**Calculated outward shift of the neighbours and maximum shift of a host atom of selenium vacancies in crystals that contain selenium**

For 8 selenium vacancies in crystals that contain selenium, the outward shift of the neighbours and maximum shift of a host atom were calculated with MACE-MPA-0. The calculations were run in MACE, and the results are collected in the table.

| crystal | crystal structure | defect | mean outward shift of neighbours (Å) | max. shift of a host atom (Å) |
|---|---|---|---|---|
| Cd2SeS | P3m1 | Se vacancy (site 1 of 2), cell of 31 atoms | -0.24 | 0.623 |
| Mg3SeS2 | I-4m2 | Se vacancy, cell of 29 atoms | -0.40 | 0.404 |
| Cd6TeSe5 | Cm | Se vacancy (site 5 of 5), cell of 23 atoms | -0.25 | 1.453 |
| Sn2TeSe | R-3m | Se vacancy, cell of 27 atoms | -0.07 | 0.224 |
| Sc2MnSe4 | spinel | Se vacancy, cell of 27 atoms | 0.67 | 1.750 |
| Cu3SbSe4 | Pmn2_1 | Se vacancy (site 2 of 3), cell of 31 atoms | 0.39 | 0.618 |
| InCuSe2 | P-4m2 | Se vacancy, cell of 31 atoms | 0.01 | 0.598 |
| Pb2SeS | R-3m | Se vacancy, cell of 27 atoms | 0.03 | 0.249 |

No clear relation between maximum shift of a host atom and outward shift of the neighbours is seen in this table. For the Se vacancy in Sc2MnSe4, an outward shift of the neighbours of 0.67 Å is calculated, which is the largest in the table. The smallest outward shift of the neighbours is that of the Se vacancy in Mg3SeS2, -0.40 Å. Although the maximum shift of a host atom is nearly the same for the Se vacancy in Cd2SeS (0.623 Å) and the Se vacancy in Cu3SbSe4 (0.618 Å), their outward shift of the neighbours is not: -0.24 Å for the Se vacancy in Cd2SeS, 0.39 Å for the Se vacancy in Cu3SbSe4. The 3 crystals that contain sulfur have a mean outward shift of the neighbours of -0.20 Å, the others one of 0.15 Å.